Point defects in crystals that contain sulfur: distance to the site's neighbours and change in volume per atom

The table below lists distance to the site's neighbours and change in volume per atom for 10 point defects in crystals that contain sulfur, calculated with PBE+D3(BJ) in GPAW.

| crystal | crystal structure | defect | mean distance to neighbours (Å) | change in volume (%) |
|---|---|---|---|---|
| GaInS2 | R3m | Zn-doped, cell of 28 atoms | 2.43 | −1.0 |
| TaMoS4 | P-6m2 | Nb-doped, −1.2% biaxial strain in the (0001) plane, cell of 24 atoms | 2.44 | −0.2 |
| Ta3NbS8 | Pmm2 | P-doped, cell of 24 atoms | 2.47 | −1.5 |
| WSeS | P-6m2 | Mo-doped, cell of 36 atoms | 2.52 | −0.1 |
| ReMoTeS3 | P3m1 | 16.7% Cl | 2.58 | 1.1 |
| W4SeS7 | P3m1 | 14.3% Cl | 2.58 | 0.9 |
| ZrHf2S6 | P-3m1 | Se-doped, cell of 36 atoms | 2.67 | 0.6 |
| W4TeS7 | P3m1 | 8.33% Bi | 2.69 | 3.5 |
| W2Mo2Se3S5 | P3m1 | 16.7% I | 2.83 | 1.5 |
| W2Se3S | P3m1 | 25% Bi | 2.97 | 6.7 |

The largest change in volume per atom in the table belongs to W2Se3S with 25% Bi (6.7 %), the smallest to P-doped Ta3NbS8 (−1.5 %). There is a tendency for change in volume per atom and distance to the site's neighbours to go up together, with some exceptions. The tendency does not hold for ReMoTeS3 with 16.7% Cl and Se-doped ZrHf2S6. Although ReMoTeS3 with 16.7% Cl has the larger change in volume per atom, 1.1 % compared with 0.6 %, its distance to the site's neighbours of 2.58 Å is smaller than the 2.67 Å of Se-doped ZrHf2S6.